Calculations with PBEsol in GPAW were made for 6 gallium-doped crystals, and the distance to the site's neighbours and change in volume per atom obtained from them are listed below.

```
crystal     crystal structure                                                                defect  mean distance to neighbours (Å)  change in volume (%)
Zn2HgTe2Se               P3m1                                            Ga-doped, cell of 24 atoms                           2.6793                 1.509
NaBeSb               P6_3/mmc  Ga-doped, −1.6% biaxial strain in the (0001) plane, cell of 24 atoms                           2.5116                 1.464
SrAlSi                  P-6m2                                            Ga-doped, cell of 24 atoms                           2.4620                 1.067
MgCdTeS                   R3m                                            Ga-doped, cell of 28 atoms                           2.5154                −0.163
Si9Sn                   I-4m2                                            Ga-doped, cell of 50 atoms                           2.4054                −0.832
Si3Ge3Sn2                P3m1                                            Ga-doped, cell of 32 atoms                           2.4147                −1.661
```

The distance to the site's neighbours ranged from 2.4054 Å for Ga-doped Si9Sn to 2.6793 Å for Ga-doped Zn2HgTe2Se. The distance to the site's neighbours and the change in volume per atom went largely together: a larger distance to the site's neighbours usually came with a larger change in volume per atom. One exception was Ga-doped MgCdTeS: its distance to the site's neighbours was larger than that of Ga-doped NaBeSb (2.5154 Å against 2.5116 Å), yet its change in volume per atom, −0.163 %, was smaller than the 1.464 % of Ga-doped NaBeSb.